### Crystals of three elements: calculated formation energies

We calculated the formation energies of 6 crystals of three elements at the PBEsol level with VASP 6.6.1. The values are listed in the table below. Unlike the other columns, the mean atomic mass is obtained from the formula alone and not from the calculations.

| crystal | structure | formation energy (eV/atom) | mean atomic mass (u) |
|---|---|---|---|
| GaRu3Ge2 | P6/mmm | −0.06 | 86.4 |
| TaNbP2 | P1 | −1.06 | 84.0 |
| Rb2Pd3S4 | Fddd | −0.77 | 68.7 |
| TaVO4 | Pnc2 | −2.67 | 49.3 |
| Ca3VO4 | Pm-3m | −2.64 | 29.4 |
| Mg4CdO5 | Immm | −2.42 | 29.0 |

The values of formation energy span the interval between −2.67 eV/atom, for TaVO4, and −0.06 eV/atom, for GaRu3Ge2. As a rule, though not in every case, the mean atomic mass is higher for crystals whose formation energy is higher. Mg4CdO5 and TaVO4 provide a counterexample. The formation energy of Mg4CdO5 is higher (−2.42 eV/atom against −2.67 eV/atom), but the mean atomic mass of Mg4CdO5 is lower (29.0 u against 49.3 u). A mean formation energy of −2.58 eV/atom is found for the 3 crystals that contain oxygen, and a mean of −0.63 eV/atom for all others.